## A survey of Drude plasma energy, basal-plane product of resistivity and mean free path and volume per atom in crystals of space group I-4m2

All entries in the table below, the Drude plasma energy, basal-plane product of resistivity and mean free path and volume per atom of 6 crystals of space group I-4m2, are results of calculations with PBEsol performed in VASP. Whether every crystal listed here can be made is not something these calculations can answer, and some are known only on paper.

```
crystal    Drude plasma energy (eV)  basal-plane product of resistivity and mean free path (×10⁻¹⁶ Ω m²)  volume per atom (Å³)
TiAlAgRu                      4.282                                                                9.672                 14.82
TiPtRuSi2                     4.384                                                               15.286                 14.93
SrCuAuGe2                     5.687                                                               16.299                 19.52
SrCuAgGe2                     5.689                                                               16.463                 19.51
CoNi2Cu                       5.839                                                                6.084                 10.61
InAu2Pd                       7.281                                                                9.743                 17.05
```

As a rule, crystals with a larger volume per atom also tend to have a larger basal-plane product of resistivity and mean free path, though the tendency is not strict. Compare SrCuAuGe2 with SrCuAgGe2. Although SrCuAuGe2 has the larger volume per atom (19.52 Å³ versus 19.51 Å³), its basal-plane product of resistivity and mean free path of 16.299 ×10⁻¹⁶ Ω m² is smaller than that of SrCuAgGe2, which is 16.463 ×10⁻¹⁶ Ω m². TiAlAgRu and TiPtRuSi2 have almost equal volume per atom, 14.82 Å³ and 14.93 Å³, yet their basal-plane product of resistivity and mean free path is quite different: 9.672 ×10⁻¹⁶ Ω m² for the first and 15.286 ×10⁻¹⁶ Ω m² for the second.